### Results for crystals of four elements: formation energies

Using UPET with PET-OMat-S, we calculated the formation energies of 8 crystals of four elements. The table summarizes the values. Unlike the other columns, the mean atomic mass comes from the formula alone, not from the calculations.

| crystal | structure | mean atomic mass (u) | formation energy (eV/atom) |
|---|---|---|---|
| Sn2Pb2Se3S | I4/mmm | 115.10 | -0.4889 |
| Cd4TeSe2S | Cm | 95.91 | -0.4222 |
| Al6NiPt2Ru3 | Cmmm | 76.16 | -0.8335 |
| Ga2Co3GeSn | C2/c | 72.51 | -0.1383 |
| Al2In2As3P | P1 | 67.42 | -0.3581 |
| InGeSbS4 | I-4m2 | 62.49 | -0.2351 |
| AlGa3As2P2 | Cm | 55.99 | -0.4112 |
| Mg4TeSeS2 | P3m1 | 45.99 | -1.2069 |

No consistent pattern links the formation energy to the mean atomic mass here. The formation energy ranges from -1.2069 eV/atom for Mg4TeSeS2 to -0.1383 eV/atom for Ga2Co3GeSn. The 3 crystals that contain selenium have a mean formation energy of -0.7060 eV/atom. For the others, the mean is -0.3952 eV/atom.

Calculations of this kind do not show whether all of these crystals can be made, and some of them exist only on paper.